Computed values of density and lattice parameter a, crystals of space group Pmm2 that contain phosphorus

For 13 crystals of space group Pmm2 that contain phosphorus, we calculated the density and lattice parameter a with PET-OMat-S, using UPET. The results are collected in the following table. Unlike the other columns, the mean atomic mass is simply worked out from the formula.

```
crystal     density (g/cm³)  mean atomic mass (u)   a (Å)
AlGa3P4                 3.6                  45.0  3.8947
AlIn3P4                 4.1                  61.9  4.1265
AlGa3As2P2              4.2                  56.0  3.9791
AlIn5P6                 4.3                  65.6  4.1543
AlIn3As2P2              4.6                  72.9  4.1984
Na4Co4As3P              4.7                  48.6  3.8467
In2B2AsP3               4.7                  52.4  3.5376
Ga3As2P                 4.7                  65.0  4.0083
Ga6As4PN                5.1                  63.6  3.9016
GaIn3As3P               5.1                  83.7  4.2546
Ga5InSb5P               5.2                  91.9  4.3533
Ta2Nb2AsP3              9.0                  89.4  3.3718
WMoAsP                 10.4                  96.4  3.2912
```

The largest lattice parameter a in the table belongs to Ga5InSb5P, with 4.3533 Å, and the smallest to WMoAsP, with 3.2912 Å. Knowing the density of a crystal here does not tell you much about its lattice parameter a. The mean lattice parameter a is 4.1041 Å for the 6 crystals that contain indium and 3.7562 Å for all others.